Calculations with r2SCAN in VASP provide the volume per atom and band gap of the 9 crystals of space group P4/mmm that contain oxygen gathered in the table below. The mean atomic mass in the table is not a result of the calculations but follows directly from the chemical formula.

```
crystal,mean atomic mass (u),volume per atom (Å³),band gap (eV)
LaLu2YO6,67.38,14.85,1.48
SrTa2SnO6,66.42,13.20,0.00
WSO2,61.97,17.04,0.00
HfAl2PbO6,53.56,10.09,2.56
Ce3ZrO8,53.30,12.76,2.14
SrSc2HfO6,45.20,12.58,1.98
SrHfAl2O6,41.61,9.93,2.56
CaHfAl2O6,36.85,9.64,2.61
MgHfAl2O6,35.28,9.39,2.85
```

The volumes per atom range from 9.39 Å³ for MgHfAl2O6 up to 17.04 Å³ for WSO2. The volume per atom broadly moves against the band gap, so that crystals whose band gap is larger tend to have a volume per atom that is smaller. Compare LaLu2YO6 and SrTa2SnO6. Although the band gap of LaLu2YO6 is larger (1.48 eV against 0.00 eV), its volume per atom (14.85 Å³) is larger than the 13.20 Å³ of SrTa2SnO6. The 4 crystals that contain aluminium have a mean volume per atom of 9.76 Å³, whereas the others average 14.09 Å³. The series MgHfAl2O6 9.39 Å³, CaHfAl2O6 9.64 Å³, SrHfAl2O6 9.93 Å³ differs only in one element, taken from successively lower rows of the same group, and the volume per atom grows at every step.